The table below lists the substitution energy, change in volume per atom, density of states near the Fermi level and distance to the site's neighbours of 18 boron-doped crystals, calculated at the PBEsol level with VASP.

| crystal | crystal structure | defect | substitution energy (eV) | change in volume (%) | DOS within 0.4 eV of the Fermi level (states/eV per atom) | mean distance to neighbours (Å) |
|---|---|---|---|---|---|---|
| Zr4Al2CS | P-3m1 | B-doped, cell of 32 atoms | 1.20 | 1.1 | 0.507 | 2.36 |
| MgSnSb2 | R3m | B-doped, cell of 28 atoms | 1.96 | -4.4 | 0.309 | 2.33 |
| Zr3CN2 | I4/mmm | B-doped, cell of 30 atoms | 2.83 | 1.3 | 0.255 | 2.33 |
| Hf6C5 | C2/m | B-doped, cell of 33 atoms | 1.29 | 0.7 | 0.233 | 2.33 |
| Zr4Al2CN | P-3m1 | B-doped, cell of 32 atoms | 1.30 | 1.0 | 0.393 | 2.31 |
| ZrHfCN | R3m | B-doped, cell of 32 atoms | 2.50 | 1.1 | 0.222 | 2.31 |
| Hf4CN2 | I-4m2 | B-doped, cell of 35 atoms | 2.85 | 1.1 | 0.462 | 2.31 |
| Hf2Ti2CN3 | P4/mmm | B-doped, cell of 32 atoms | 0.62 | 0.6 | 0.345 | 2.22 |
| TiMoCN | P3m1 | B-doped, cell of 32 atoms | 0.77 | 0.7 | 0.507 | 2.21 |
| TaMoCN | R3m | B-doped, cell of 28 atoms | -0.18 | 0.3 | 0.354 | 2.20 |
| Nb2AlC | P6_3/mmc | B-doped, cell of 32 atoms | 0.43 | 0.6 | 0.359 | 2.20 |
| NbMo2CN2 | P-6m2 | B-doped, cell of 24 atoms | -0.46 | 0.6 | 0.209 | 2.20 |
| WMo3N4 | P-6m2 | B-doped, cell of 32 atoms | 0.24 | 0.6 | 0.382 | 2.18 |
| TiMoN2 | P-3m1 | B-doped, cell of 36 atoms | 3.06 | 1.1 | 0.433 | 2.18 |
| TaN | P-62m | B-doped, cell of 36 atoms | 2.79 | 0.8 | 0.116 | 2.16 |
| Ti4AlGaC2 | P-6m2 | B-doped, cell of 32 atoms | 1.55 | 0.9 | 0.414 | 2.14 |
| Si5C | I-4m2 | B-doped, cell of 30 atoms | -0.74 | 0.9 | 0.147 | 2.11 |
| FeSe3C | R-3c | B-doped, cell of 30 atoms | -1.82 | 0.0 | 0.553 | 1.93 |

Among the crystals in the table, B-doped FeSe3C has the highest density of states near the Fermi level (0.553 states/eV per atom), whereas B-doped TaN has the lowest (0.116 states/eV per atom). In this set of crystals, knowing the density of states near the Fermi level gives little indication of the change in volume per atom.